**Crystals of three elements, calculated density and mean nearest-neighbour distance**

Below are density and mean nearest-neighbour distance of 10 crystals of three elements, all computed with MACE-MPA-0 in MACE 0.3.16.

```
crystal,structure,density (g/cm³),mean nearest-neighbour distance (Å)
SrGeO3,R32,5.2,2.06
WMoSi4,C2/m,8.0,2.61
SrLiO2,P4/mmm,3.8,2.15
AlCuRu,Imma,8.1,2.48
AlB5N6,Cm,3.5,1.58
LiScO2,P4_12_12,2.6,1.98
KNbO3,C2/m,3.6,2.13
Ga6CoIr,Pmn2_1,8.3,2.39
In3As2N,P3m1,5.7,2.43
FeNiB2,Amm2,7.2,1.95
```

As density rises, mean nearest-neighbour distance mostly rises too. FeNiB2 and SrLiO2 break the pattern. The density of FeNiB2 is higher (7.2 g/cm³ against 3.8 g/cm³), but its mean nearest-neighbour distance is smaller (1.95 Å against 2.15 Å). For the 4 crystals that contain oxygen, the mean density comes to 3.8 g/cm³. The remaining crystals give 6.8 g/cm³. The density is highest for Ga6CoIr, at 8.3 g/cm³, and lowest for LiScO2, at 2.6 g/cm³.